The mean nearest-neighbour distance and density given here for 12 crystals of space group R3 are computed values. They come from PBE calculations carried out with VASP 6.6.1. The column for mean atomic mass needs no calculation. The formula of each crystal determines it. The volumes in this study come from PBE, which usually overestimates them slightly. The densities are therefore expected to be slightly too low. Calculations of this kind do not show whether all of these crystals can be made. Some of them exist only on paper.

| crystal | mean nearest-neighbour distance (Å) | mean atomic mass (u) | density (g/cm³) |
|---|---|---|---|
| MnFeP2O6 | 1.66 | 26.87 | 2.872 |
| Al3GaIn4S12 | 2.44 | 49.73 | 4.102 |
| Mg2NbAlO6 | 1.93 | 26.45 | 4.200 |
| SiGe | 2.43 | 50.36 | 4.247 |
| Sc2AlInO6 | 2.00 | 32.77 | 4.794 |
| Sc2AlRuO6 | 1.97 | 31.40 | 4.852 |
| Sc2FeRuO6 | 2.02 | 34.28 | 5.073 |
| Ge3Sn3As8 | 2.55 | 83.81 | 5.330 |
| LiTaO3 | 1.93 | 47.18 | 6.571 |
| Ag3SI | 2.66 | 96.51 | 6.662 |
| Al3Pd4Si | 2.55 | 66.84 | 7.616 |
| Ru4Si3Ge | 2.41 | 70.15 | 8.552 |

The mean nearest-neighbour distance of Ag3SI is the largest in this set, at 2.66 Å. At the other end, MnFeP2O6 has a mean nearest-neighbour distance of 1.66 Å. Crystals with a higher mean atomic mass tend to have a larger mean nearest-neighbour distance. The trend is not strict. Compare LiTaO3 with Sc2AlInO6. The mean atomic mass is 47.18 u for LiTaO3 and 32.77 u for Sc2AlInO6. The mean nearest-neighbour distance, however, is 1.93 Å for LiTaO3 and 2.00 Å for Sc2AlInO6, so that of LiTaO3 is smaller.